# Calculated minimum optical phonon frequency and mean nearest-neighbour distance for crystals that contain arsenic

Using MACE 0.3.16 and MACE-MPA-0, I worked out the minimum optical phonon frequency and mean nearest-neighbour distance of 16 crystals that contain arsenic. The results are gathered in the table.

| crystal | structure | min. optical phonon at Γ (cm⁻¹) | mean nearest-neighbour distance (Å) |
|---|---|---|---|
| Li3Ag3AsN | P3m1 | -121 | 2.42 |
| CaZnAsI | Pmm2 | 15 | 2.68 |
| Li2AgAs | Cmcm | 35 | 2.62 |
| Mg10AlAs | Amm2 | 35 | 3.06 |
| AlGa5As5P | P3m1 | 38 | 2.46 |
| In4SbAs2P | Pmm2 | 44 | 2.65 |
| In4SbAsP2 | Cm | 45 | 2.63 |
| AlGa7Sb3As5 | Cm | 47 | 2.52 |
| Ga3In2As5 | I-4m2 | 48 | 2.54 |
| LiGa3As2Se2 | P-4m2 | 54 | 2.49 |
| Al4GaAs5 | Cm | 79 | 2.48 |
| In4AsN3 | P-43m | 81 | 2.27 |
| AlNi2As | Pmc2_1 | 105 | 2.36 |
| NiSiAs | half-Heusler | 152 | 2.47 |
| Ti2AsC | R-3m | 171 | 2.28 |
| K2TaAsO6 | Fm-3m | 179 | 2.07 |

If I sort the table by minimum optical phonon frequency, K2TaAsO6 comes out on top at 179 cm⁻¹ and Li3Ag3AsN at the bottom at -121 cm⁻¹. I see a general tendency for the minimum optical phonon frequency to be lower when the mean nearest-neighbour distance is larger. It is a tendency, not a law. In4SbAsP2 and Li3Ag3AsN break the pattern. With 2.63 Å, In4SbAsP2 has the larger mean nearest-neighbour distance (against 2.42 Å for Li3Ag3AsN), while its minimum optical phonon frequency of 45 cm⁻¹ is higher than the -121 cm⁻¹ of Li3Ag3AsN. I found another exception in Ga3In2As5 and AlGa5As5P. Although Ga3In2As5 has the larger mean nearest-neighbour distance of the two, 2.54 Å versus 2.46 Å, its minimum optical phonon frequency is higher: 48 cm⁻¹ against 38 cm⁻¹ for AlGa5As5P. In the phonon table, a negative frequency marks an imaginary one, and it tells me that the structure is not stable in this form.